Calculated values of the bulk modulus, shear modulus, Poisson's ratio and longitudinal speed of sound are reported for 8 crystals that contain germanium. All calculations were performed with UPET at the PET-MAD-S 1.6 level.

<table>
<tr><th>crystal</th><th>structure</th><th>bulk modulus (GPa)</th><th>shear modulus (GPa)</th><th>Poisson's ratio</th><th>longitudinal speed of sound (km/s)</th></tr>
<tr><td>K4GeCS6</td><td>P-62m</td><td>22.09</td><td>7.62</td><td>0.345</td><td>3.89</td></tr>
<tr><td>BaMoGeO6</td><td>P312</td><td>101.45</td><td>37.33</td><td>0.336</td><td>5.43</td></tr>
<tr><td>Sr2AuPd3Ge4</td><td>C222</td><td>77.85</td><td>30.73</td><td>0.326</td><td>3.83</td></tr>
<tr><td>ZnCu2GeSe4</td><td>Ama2</td><td>62.58</td><td>27.20</td><td>0.310</td><td>4.23</td></tr>
<tr><td>GeSn3F8</td><td>C2</td><td>14.96</td><td>6.58</td><td>0.308</td><td>2.27</td></tr>
<tr><td>Ge3Sn2C</td><td>Imm2</td><td>67.21</td><td>37.40</td><td>0.265</td><td>4.47</td></tr>
<tr><td>Si10GeSn</td><td>Pm</td><td>80.64</td><td>49.71</td><td>0.244</td><td>6.94</td></tr>
<tr><td>V2Si3Ge</td><td>Amm2</td><td>167.20</td><td>135.13</td><td>0.182</td><td>7.89</td></tr>
</table>

In most cases, the shear modulus is higher where the longitudinal speed of sound is higher. An exception is provided by K4GeCS6 and Sr2AuPd3Ge4: K4GeCS6 has the higher longitudinal speed of sound (3.89 km/s against 3.83 km/s), yet its shear modulus is lower (7.62 GPa against 30.73 GPa).